This table covers 8 point defects in crystals that contain silicon. Their outward shift of the neighbours, defect formation energy and maximum shift of a host atom were obtained from calculations with PET-MAD-S 1.6 in UPET.

```
crystal	crystal structure	defect	mean outward shift of neighbours (Å)	defect formation energy (eV)	max. shift of a host atom (Å)
Si3GeSn2C4	P3m1	Ge-on-C antisite (next to 1 Si), cell of 40 atoms	0.4	3.320	0.39
Si13Ge3	Cm	Ge vacancy (next to 3 Ge and 1 Si), cell of 31 atoms	-0.2	3.121	0.32
ThOsSi3	I4mm	Th-on-Os antisite, cell of 25 atoms	0.3	4.565	1.57
HfTiSi4	Amm2	Si vacancy (next to 2 Hf, 6 Si and 2 Ti), −2.4% biaxial strain in the (010) plane, cell of 29 atoms	0.0	1.421	0.10
Si5C	I-4m2	C vacancy, cell of 29 atoms	0.1	2.505	0.32
Ru4Si3Ge	R3	Ge-on-Si antisite, cell of 32 atoms	0.0	0.814	0.06
Si13Ge	Cm	Ge-on-Si antisite (site 1 of 13), cell of 42 atoms	0.0	-0.006	0.04
SiC	R3m	Si-on-C antisite (site 5 of 5), cell of 40 atoms	0.2	4.364	0.31
```

Of all entries, the largest maximum shift of a host atom belongs to the Th-on-Os antisite in ThOsSi3 (1.57 Å) and the smallest maximum shift of a host atom to the Ge-on-Si antisite in Si13Ge (0.04 Å). Crystals with a larger maximum shift of a host atom generally have a higher defect formation energy as well. The Ge vacancy in Si13Ge3 has a larger maximum shift of a host atom than the Si-on-C antisite in SiC (0.32 Å against 0.31 Å), yet its defect formation energy is lower, at 3.121 eV against 4.364 eV.

The energies listed apply to neutral defects, taking the pure elements as the source and sink of exchanged atoms.